The table lists outward shift of the neighbours and maximum shift of a host atom for 11 point defects in crystals that contain germanium. All values were calculated with r2SCAN in the unnamed code.

```
crystal      crystal structure                                               defect  mean outward shift of neighbours (Å)  max. shift of a host atom (Å)
Cd2GeSnO6                   R3                         Sn vacancy, cell of 39 atoms                                  0.13                           0.86
SiGe3Sn2                  P3m1           Sn vacancy (site 2 of 2), cell of 23 atoms                                 -0.27                           0.42
Si5GeN8                     Pm            N vacancy (site 5 of 8), cell of 27 atoms                                 -0.13                           0.37
GeS                          –                  Ge vacancy, sheet, cell of 31 atoms                                 -0.04                           0.33
CuAgHgGeTe4                I-4                  Te-on-Ge antisite, cell of 32 atoms                                  0.30                           0.31
Si7Ge2SnC6                  Pm    Sn-on-Si antisite (site 7 of 7), cell of 32 atoms                                  0.16                           0.21
SiGe2SnO8                   P1    Si-on-Ge antisite (site 1 of 2), cell of 36 atoms                                 -0.12                           0.17
W4Si7Ge                   Amm2  W vacancy (next to 3 Ge and 7 Si), cell of 35 atoms                                 -0.04                           0.17
Ge2Sn                     P3m1    Ge-on-Sn antisite (site 2 of 2), cell of 24 atoms                                 -0.12                           0.16
Ca2Ge             antifluorite                         Ge vacancy, cell of 47 atoms                                  0.12                           0.12
CuIrGeS4                  Imma                  Ir-on-Ge antisite, cell of 28 atoms                                 -0.05                           0.07
```

At the top of the range in maximum shift of a host atom stands the Sn vacancy in Cd2GeSnO6 with 0.86 Å. At the bottom stands the Ir-on-Ge antisite in CuIrGeS4 with 0.07 Å. Across these crystals, knowing the outward shift of the neighbours says little about the maximum shift of a host atom.